**Lattice parameter c, lattice parameter b and band gap of crystals of space group Amm2 that contain sulfur**

We calculated lattice parameter c, lattice parameter b and band gap for 7 crystals of space group Amm2 that contain sulfur. All values come from rVV10 calculations carried out in the unnamed code.

```
crystal   c (Å)   b (Å)  band gap (eV)
Ge2SeS   11.293  4.0173            0.7
PbSnS2   11.806  4.1685            0.7
Sn2SeS   11.865  4.2429            0.5
Pb2SeS   12.013  4.2664            0.7
Cd2SeS   12.697  3.8761            0.0
Hg2SeS   13.453  3.7792            0.0
WMoS6    18.032  4.3761            0.0
```

In lattice parameter b, the table spans from Hg2SeS, at 3.7792 Å, up to WMoS6, at 4.3761 Å. The lattice parameter b and the band gap vary largely independently of one another across the table.